# Computed density and volume per atom across crystals that contain copper

Here we compare density and volume per atom for 18 crystals that contain copper. The values come from calculations with MACE-MPA-0, run in MACE.

```
crystal       structure  density (g/cm³)  volume per atom (Å³)
FeCoCuPb          F-43m           10.891                14.695
GaCu3        Cu3Au type            8.528                12.674
NiCu2Ru             R3m            9.624                12.374
CuHgTeS           P-4m2            6.746                26.079
ZrCu2              Cmcm            7.639                15.819
AlCuAg             Imm2            7.458                14.724
Fe5CuPt2           Cmmm           11.617                13.096
GdCuSn           P6_3mc            8.414                22.333
AlCuC2O6            R-3            3.589                 9.742
Gd2CuS4          I4/mmm            5.858                20.501
BaCu4Pb3Te8        I4mm            6.865                30.748
CoCuPd             P3m1            9.680                13.089
CdCu2GeTe4        I-42m            5.717                29.864
NiCu7              Cmmm            8.811                11.862
TiCu3O4            P2/m            5.222                12.024
TiAlCoCu           Pmm2            6.145                13.332
Cu7Ag             P-6m2            8.922                12.858
Mg6GaCu            Amm2            2.882                20.099
```

BaCu4Pb3Te8 has the largest volume per atom in the table, at 30.748 Å³. AlCuC2O6 has the smallest volume per atom, at 9.742 Å³. No clear link between volume per atom and density appears here. To find the density, divide the mean atomic mass by the volume per atom. Taking mass in u and volume in Å³, a factor of 1.6605 converts the result to g/cm³.